Calculations with PBEsol in VASP 6.6.1 were carried out for 11 crystals that contain tellurium, and the resulting minimum direct gap and formation energy are collected below. Unlike the other values, the mean atomic mass was not calculated but taken from the formula. Some of the crystals considered exist only on paper. Calculations of this kind do not settle whether all of them can be made.

| crystal | structure | mean atomic mass (u) | minimum direct gap (eV) | formation energy (eV/atom) |
|---|---|---|---|---|
| RbK3Na4Te4 | P-43m | 67.09 | 2.01 | -0.90 |
| Mg6Te2SeS3 | Pmm2 | 48.02 | 1.99 | -1.15 |
| Mg3CdTe2Se2 | Pm | 74.81 | 1.14 | -0.85 |
| Zn5PbTe6 | P3m1 | 108.31 | 1.12 | -0.33 |
| MoTe2O9 | P-3m1 | 41.26 | 0.67 | -1.19 |
| SnPb6Te7 | R-3m | 161.08 | 0.52 | -0.36 |
| Ca6TeCN2 | P4/mmm | 40.81 | 0.28 | -0.64 |
| GePb4TeSe4 | R3m | 134.49 | 0.25 | -0.44 |
| Ge4Sn2Te3Se3 | Cm | 95.64 | 0.22 | -0.21 |
| Na2Cu2TeSe | P4mm | 63.27 | 0.18 | -0.51 |
| Cd3HgTe4 | P3m1 | 131.03 | 0.17 | -0.31 |

The formation energy is highest for Ge4Sn2Te3Se3, with -0.21 eV/atom, and lowest for MoTe2O9, with -1.19 eV/atom. The mean atomic mass and the formation energy tend to rise together, with a higher mean atomic mass usually accompanied by a higher formation energy.

One departure from this is found for SnPb6Te7 compared with Ge4Sn2Te3Se3. The mean atomic mass is higher for SnPb6Te7 (161.08 u against 95.64 u), but the formation energy is lower (-0.36 eV/atom against -0.21 eV/atom). The 3 crystals that contain lead have a mean formation energy of -0.38 eV/atom, the others one of -0.72 eV/atom.